## Band gap, density and volume per atom of crystals that contain sulfur

All values in the table are calculated results: the band gap, density and volume per atom of 11 crystals that contain sulfur, obtained with optB88-vdW in SIESTA 5.4.2.

```
crystal            band gap (eV)  density (g/cm³)  volume per atom (Å³)
PbS (rock salt)            0.615             7.23                 27.47
InAgS2 (I-42d)             0.292             4.72                 25.23
KInP2S7 (C2)               1.821             2.69                 24.68
NaBiS2 (R-3m)              1.471             5.01                 24.54
W3Te4S2 (P1)               0.804             8.48                 24.51
Mg2Zn2SeS3 (Amm2)          2.158             3.21                 22.90
Mg3ZnS4 (P-43m)            2.945             2.44                 22.68
Zn4CdSe2S3 (R3m)           1.306             4.67                 22.34
WMoTe2S2 (P3m1)            0.172             7.45                 22.27
ZnS (wurtzite)             2.151             3.95                 20.50
Re4Se3S5 (Pm)              0.000             8.19                 19.30
```

Knowing the volume per atom of a crystal in this table does not tell us much about its density. The density is the mean atomic mass divided by the volume per atom. With the mass in u and the volume in Å³, multiplying by 1.6605 gives the density in g/cm³. The volume per atom is almost the same for Zn4CdSe2S3 (22.34 Å³) and WMoTe2S2 (22.27 Å³), while the density differs clearly: 4.67 g/cm³ against 7.45 g/cm³. For the 3 crystals in the table that contain selenium, the mean volume per atom comes to 21.51 Å³. For all the others it is 23.98 Å³. Looking at the volume per atom, the two ends are PbS (27.47 Å³) and Re4Se3S5 (19.30 Å³).